Computed bulk modulus, formation energy and mean nearest-neighbour distance, crystals that contain boron

I ran PET-OMat-S calculations in UPET 0.3.1 for 14 crystals that contain boron and collected their bulk modulus, formation energy and mean nearest-neighbour distance in the table below.

```
crystal      structure  bulk modulus (GPa)  formation energy (eV/atom)  mean nearest-neighbour distance (Å)
Al2GaBN4          Aem2               215.5                      -0.998                               1.7357
YB2             P6/mmm               149.7                      -0.575                               2.1705
AlB5P2N4            Cm               111.7                      -0.531                               1.5957
GaBN2             P3m1               227.8                      -0.463                               1.6626
GaBPN             P3m1               148.4                      -0.424                               1.7879
Ti6Sn2B          P-62m               115.3                      -0.417                               2.5556
FeCo2NiB2         Fmm2               244.9                      -0.247                               2.1276
Mg2MoB6         P6/mmm               187.4                      -0.219                               1.9820
AlB2AsP2         I-4m2               117.3                      -0.183                               2.0965
AlIn2BAs4         P3m1                60.8                       0.013                               2.4157
In2BSb3           Imm2                48.5                       0.184                               2.5041
NbGe2B            P3m1                85.0                       0.313                               2.3038
In4B4Sb5As3       Pmm2                58.7                       0.323                               2.3911
AlInB2Sb4           Cm                54.0                       0.372                               2.4282
```

- The bulk modulus ranges from 48.5 GPa for In2BSb3 to 244.9 GPa for FeCo2NiB2.
- Sorting by formation energy roughly reverses the order by bulk modulus, since higher formation energies tend to come with lower bulk moduli.
- One pair that does not fit is Mg2MoB6 (formation energy -0.219 eV/atom, bulk modulus 187.4 GPa) and AlB5P2N4 (formation energy -0.531 eV/atom, bulk modulus 111.7 GPa). The formation energy of Mg2MoB6 is higher, and still its bulk modulus is higher.
- FeCo2NiB2 and YB2 also go against the trend: FeCo2NiB2 has the higher formation energy (-0.247 eV/atom against -0.575 eV/atom), yet its bulk modulus is higher, 244.9 GPa against 149.7 GPa for YB2.
- Taking only the 4 crystals that contain indium, I get a mean bulk modulus of 55.5 GPa, against 160.3 GPa for all other entries.

These calculations do not tell me whether all of these crystals can be made. Some of them exist only on paper.